## Minimum direct gap and mean nearest-neighbour distance of crystals that contain palladium

Calculations with PBEsol in VASP 6.6.1 give the minimum direct gap and mean nearest-neighbour distance shown here. The set holds 6 crystals that contain palladium.

<table>
<tr><th>crystal</th><th>structure</th><th>minimum direct gap (eV)</th><th>mean nearest-neighbour distance (Å)</th></tr>
<tr><td>Rb4PdPt</td><td>R-3m</td><td>1.03</td><td>3.37</td></tr>
<tr><td>LiZrAlPd</td><td>F-43m</td><td>1.04</td><td>2.73</td></tr>
<tr><td>Rb2Pd3S4</td><td>Fmmm</td><td>1.20</td><td>2.60</td></tr>
<tr><td>RbLaPdO3</td><td>Imm2</td><td>0.93</td><td>2.16</td></tr>
<tr><td>Sr2PdO3</td><td>Immm</td><td>0.53</td><td>2.16</td></tr>
<tr><td>KPd2O3</td><td>R-3m</td><td>0.61</td><td>2.13</td></tr>
</table>

Rb4PdPt has the largest mean nearest-neighbour distance in the table, at 3.37 Å. KPd2O3 has the smallest mean nearest-neighbour distance, at 2.13 Å. Crystals with a larger minimum direct gap mostly have a larger mean nearest-neighbour distance as well. The trend is not strict. Not every crystal fits. Rb2Pd3S4 has a larger minimum direct gap than Rb4PdPt (1.20 eV against 1.03 eV), but a smaller mean nearest-neighbour distance (2.60 Å against 3.37 Å).